### Calculated band gap, formation energy and mean nearest-neighbour distance for crystals that contain magnesium

The table below lists the band gap, formation energy and mean nearest-neighbour distance of 9 crystals that contain magnesium, calculated with PBEsol in Quantum ESPRESSO. Note on the columns: the mean atomic mass is obtained from the formula, not from the calculations. Band gaps calculated with PBEsol are usually smaller than measured ones.

| crystal | structure | band gap (eV) | formation energy (eV/atom) | mean nearest-neighbour distance (Å) | mean atomic mass (u) |
|---|---|---|---|---|---|
| Mg4ZrHfO8 | C2/m | 4.1 | -3.06 | 2.0337 | 35.35 |
| MgTi2PbO6 | I4mm | 2.1 | -2.61 | 1.9269 | 42.32 |
| MgZn2CoF8 | P-1 | 0.3 | -2.44 | 2.0028 | 30.50 |
| BaMgSn2O6 | P4/mmm | 1.3 | -1.92 | 2.1894 | 49.50 |
| MgZn3O4 | Pm-3m | 1.2 | -1.72 | 2.1267 | 35.56 |
| MgNi2O4 | spinel | 0.0 | -1.37 | 1.9451 | 29.38 |
| Mg5CdSe6 | P3m1 | 1.7 | -1.10 | 2.5779 | 58.98 |
| MgZrInIr | F-43m | 0.7 | -0.50 | 2.8377 | 105.64 |
| Mg5Hg | P2/m | 0.0 | -0.10 | 2.9979 | 53.69 |

- Of all entries, Mg5Hg has the largest mean nearest-neighbour distance (2.9979 Å) and MgTi2PbO6 the smallest (1.9269 Å).
- Crystals with a higher mean atomic mass tend to have a larger mean nearest-neighbour distance as well.
- Compare MgTi2PbO6 and Mg4ZrHfO8: the mean atomic mass is 42.32 u for MgTi2PbO6 and 35.35 u for Mg4ZrHfO8, so MgTi2PbO6 has the higher mean atomic mass. Its mean nearest-neighbour distance, however, is smaller: 1.9269 Å against 2.0337 Å.